**Densities of crystals of two elements**

The table lists densities for 6 crystals of two elements, calculated with vdW-DF in SIESTA. Unlike the other columns, the mean atomic mass comes from the formula and was not calculated.

\begin{tabular}{lrrr}
\hline
crystal & structure & density (g/cm³) & mean atomic mass (u) \\
\hline
BaC2 & R-3m & 4.3 & 53.8 \\
YN & rock salt & 5.6 & 51.5 \\
WC & rock salt & 14.7 & 97.9 \\
HfS2 & CdI2 type & 5.6 & 80.9 \\
CdO & rock salt & 8.5 & 64.2 \\
TaN & WC type & 14.3 & 97.5 \\
\hline
\end{tabular}

Crystals with a higher density mostly have a higher mean atomic mass as well. An exception appears with YN (density 5.6 g/cm³, mean atomic mass 51.5 u) and BaC2 (density 4.3 g/cm³, mean atomic mass 53.8 u): the crystal with the higher density, YN, has the lower mean atomic mass. The lower density of BaC2 comes from its larger volume per atom: 20.8 Å³ for BaC2 and 15.2 Å³ for YN. This outweighs the heavier atoms of BaC2.